## Point defects in crystals that contain selenium: pair interaction energy and maximum gap near the Fermi level

I ran r2SCAN calculations in the unnamed plane-wave code on 6 point defects in crystals that contain selenium, and the table below collects their pair interaction energy and maximum gap near the Fermi level.

```
crystal	crystal structure	defect	pair interaction energy, negative for attraction (eV)	max. gap near the Fermi level (eV)
MgSe	zinc blende	close pair of Mn dopants, cell of 54 atoms	0.014	2.601
In2SeS2	I4_1md	far pair of Po dopants, cell of 40 atoms	-0.050	1.813
ZnSe	wurtzite	far pair of Ag dopants, cell of 36 atoms	-0.127	1.670
Zn2Cd2SeS3	R3m	close pair of Mg dopants, cell of 48 atoms	0.019	1.127
CdSe	wurtzite	middle pair of Te dopants, cell of 36 atoms	-0.036	1.065
InAg2BSe4	I-4	close pair of P dopants, cell of 32 atoms	0.013	0.927
```

Across this table, knowing the maximum gap near the Fermi level says little about the pair interaction energy. The highest pair interaction energy in the table belongs to Zn2Cd2SeS3 (close pair of Mg dopants), at 0.019 eV, and the lowest to ZnSe (far pair of Ag dopants), at -0.127 eV.